The table below lists the effective electron mass, lattice parameter a and density of 8 crystals of space group P3m1 that contain sulfur. All values were calculated with r2SCAN+D3(BJ) in VASP.

| crystal | electron mass (mₑ) | a (Å) | density (g/cm³) |
|---|---|---|---|
| Hf2Se3S | 0.514 | 3.71 | 7.1 |
| In2SeS | 0.159 | 3.94 | 5.0 |
| ZrSnSe2S2 | 0.458 | 3.73 | 4.9 |
| ZrHfS4 | 0.718 | 3.65 | 4.9 |
| TiSnSe2S2 | 0.692 | 3.62 | 4.7 |
| Ga2SeS | 0.551 | 3.67 | 4.5 |
| AlGePS | 0.488 | 3.60 | 3.1 |
| Al2SeS | 0.527 | 3.65 | 2.9 |

The density and the lattice parameter a mostly move in the same direction. A crystal with a higher density usually also has a larger lattice parameter a. Compare ZrHfS4 and Ga2SeS: the density is higher for ZrHfS4 (4.9 g/cm³ as opposed to 4.5 g/cm³), yet the lattice parameter a of ZrHfS4 is smaller, at 3.65 Å against 3.67 Å. The lattice parameter a ranges from 3.60 Å for AlGePS to 3.94 Å for In2SeS. The series Al2SeS 3.65 Å, Ga2SeS 3.67 Å, In2SeS 3.94 Å differs only in one element, taken further down the same group each time. Along it, the lattice parameter a increases steadily.